The table below covers 15 films that contain niobium. The mean nearest-neighbour distance and surface energy in it were calculated with PET-MAD-S 1.6, using UPET.

```
crystal          crystal structure    film  mean nearest-neighbour distance (Å)  surface energy (J/m²)
NbMo(100)                     Cmmm   6.5 Å                               2.6577                   3.00
NbCrC2(11-20)                P-6m2   5.8 Å                               1.9704                   2.90
TaNb5P6(010)                  Imm2  15.1 Å                               2.4983                   2.70
Ta2NbRu3(110)               P4/mmm   8.6 Å                               2.6197                   2.52
TaNbAsP(100)                  Imm2   6.7 Å                               2.4764                   2.51
NbP(11-20)                 WC type  10.0 Å                               2.5050                   2.50
NbSi2(0001)                 P6_222   8.8 Å                               2.5586                   2.25
NbWSi4(100)                   C2/m   4.0 Å                               2.5072                   1.93
Nb3VC2N2(11-20)              P-6m2   5.4 Å                               2.0310                   1.88
NbWO4(100)                    Cmmm   7.0 Å                               1.9422                   1.82
Nb2RuWN3(100)                 Imm2   8.4 Å                               2.0742                   1.73
TaNbGa6(010)                  C2/m   3.8 Å                               2.5008                   1.63
TiNb4N5(110)                I4/mmm   6.6 Å                               2.1068                   1.22
Nb5Te4(001)                   I4/m   3.6 Å                               2.7617                   1.18
TiNbN2(001)               I4_1/amd   4.3 Å                               2.1083                   1.12
```

Surface energy and mean nearest-neighbour distance don't seem to be connected in any clear way for these crystals. Take the 4 crystals that contain nitrogen. Their mean surface energy is 1.49 J/m². For the remaining crystals it's 2.27 J/m². Among these crystals, NbMo(100) has the highest surface energy, 3.00 J/m², while TiNbN2(001) has the lowest, 1.12 J/m².